## A look at the formation energy, shear modulus and Grüneisen parameter of crystals that contain tantalum

Using UPET and PET-OMAD-S, I worked out the formation energy, shear modulus and Grüneisen parameter of 10 crystals that contain tantalum. The results are gathered in the table.

\begin{tabular}{lrrrr}
\hline
crystal & structure & formation energy (eV/atom) & shear modulus (GPa) & Grüneisen parameter at 300 K \\
\hline
TaPt & Pmma & -0.661 & 109 & 2.29 \\
HfTaN2 & P-3m1 & -1.319 & 153 & 2.06 \\
TaW & CsCl type & -0.074 & 59 & 1.96 \\
TaNb2B6 & R-3m & -0.767 & 186 & 1.92 \\
TaMo & CsCl type & -0.171 & 53 & 1.90 \\
Ta3Nb & P4/mmm & 0.001 & 22 & 1.77 \\
TiTa3C4 & P4/mmm & -0.795 & 167 & 1.67 \\
TaW2Mo & P4/mmm & -0.056 & 94 & 1.64 \\
Ti2TaB6 & R-3m & -1.024 & 236 & 1.49 \\
TaP2 & C2/m & -0.778 & 101 & 0.96 \\
\hline
\end{tabular}

- The shear moduli range from 22 GPa for Ta3Nb up to 236 GPa for Ti2TaB6.
- The formation energy and the shear modulus largely move against each other: the higher the one, the lower the other, as a rule.
- The rule does not hold for TaNb2B6 compared with HfTaN2. Its formation energy is higher (-0.767 eV/atom versus -1.319 eV/atom), but its shear modulus is higher (186 GPa versus 153 GPa).